## Gap between filled and empty levels and defect formation energy for a set of point defects in crystals that contain tellurium

We report here the gap between filled and empty levels and defect formation energy of 10 point defects in crystals that contain tellurium, each calculated with PBEsol in GPAW 26.7.0.

| crystal | crystal structure | defect | gap between filled and empty levels (eV) | defect formation energy (eV) |
|---|---|---|---|---|
| PbTe | rock salt | Te-on-Pb antisite, cell of 32 atoms | 0.000 | 0.853 |
| PdPtTe4 | P2_1/c | Pd vacancy, cell of 23 atoms | 0.000 | 0.938 |
| GeTe | Cm | Ge-on-Te antisite, −1.6% biaxial strain in the (10-10) plane, cell of 32 atoms | 0.000 | 1.087 |
| CdPbTe2 | Cm | Cd vacancy (site 3 of 3), cell of 23 atoms | 0.000 | 1.469 |
| InTe | I4/mcm | In vacancy (10-fold site), cell of 31 atoms | 0.000 | 0.281 |
| ZnHg2Te3 | C2 | Zn vacancy, cell of 23 atoms | 0.000 | 1.490 |
| Sb4Te2SeS3 | – | Te-on-Sb antisite (site 1 of 4), sheet, cell of 20 atoms | 0.000 | 1.140 |
| Bi2Te3 | – | Te vacancy (6-fold site), sheet, cell of 34 atoms | 0.425 | 1.539 |
| Ga6Te2Se3S | – | Se vacancy (site 2 of 2), sheet, cell of 35 atoms | 0.751 | 2.890 |
| Cd2TeSe | P-4m2 | Te vacancy, +2% biaxial strain in the (001) plane, cell of 31 atoms | 0.971 | 2.504 |

A higher defect formation energy is, for most entries, accompanied by a larger gap between filled and empty levels. Exceptions do occur. The Se vacancy in Ga6Te2Se3S has a higher defect formation energy than the Te vacancy in Cd2TeSe (2.890 eV against 2.504 eV), yet its gap between filled and empty levels is smaller (0.751 eV against 0.971 eV). Among the crystals listed, the highest defect formation energy is found for the Se vacancy in Ga6Te2Se3S, at 2.890 eV, while the In vacancy in InTe has the lowest, at 0.281 eV. Averaged over the 3 crystals that contain selenium, the defect formation energy is 2.178 eV. The remaining ones average 1.094 eV.

The defects are neutral, and their energies refer to atoms exchanged with the pure elements.